Computed volume per atom and density for a set of crystals that contain sulfur

Calculations with SevenNet-l3i5+D3(BJ) in SevenNet 0.13.0 supply the volume per atom and density of the 14 crystals that contain sulfur gathered in the following table. The mean atomic mass is given by the chemical formula alone and was not calculated.

| crystal | structure | volume per atom (Å³) | density (g/cm³) | mean atomic mass (u) |
|---|---|---|---|---|
| H3C4S2NO | P-1 | 12.427 | 1.76 | 13.2 |
| Mg3Cd3Se2S4 | Cm | 19.629 | 4.91 | 58.0 |
| Mg3Cd3Se5S | P3m1 | 26.786 | 4.32 | 69.8 |
| S3Cl2 | P2_1/c | 22.873 | 2.43 | 33.4 |
| Ag8S3O | F-43m | 23.997 | 5.62 | 81.3 |
| SbSI | Pnma | 28.915 | 5.37 | 93.6 |
| Zn2SeS | R3m | 21.102 | 4.76 | 60.4 |
| Bi2S3 | R-3m | 25.125 | 6.80 | 102.8 |
| ZnS | zinc blende | 19.499 | 4.15 | 48.7 |
| MgZnSeS | P3m1 | 22.598 | 3.69 | 50.2 |
| WMoS4 | Pmmn | 17.439 | 6.48 | 68.0 |
| ZnAg2SnS4 | I-42m | 22.646 | 4.84 | 66.0 |
| MgTiS3 | P4mm | 23.872 | 2.34 | 33.7 |
| MoTeS | P-3m1 | 20.866 | 6.78 | 85.2 |

Between H3C4S2NO and Bi2S3 lies the full spread in density, from 1.76 g/cm³ to 6.80 g/cm³. As a rule, the density tends to be higher where the mean atomic mass is higher. For Mg3Cd3Se5S, the mean atomic mass of 69.8 u exceeds the 58.0 u of Mg3Cd3Se2S4, yet its density is lower, 4.32 g/cm³ against 4.91 g/cm³, contrary to the trend. Mg3Cd3Se5S is the less dense of the two despite its heavier atoms, because they take up more room (a volume per atom of 26.786 Å³ against 19.629 Å³ for Mg3Cd3Se2S4).

As with any calculations of this type, they do not establish that all of these crystals can be made, and some exist only on paper.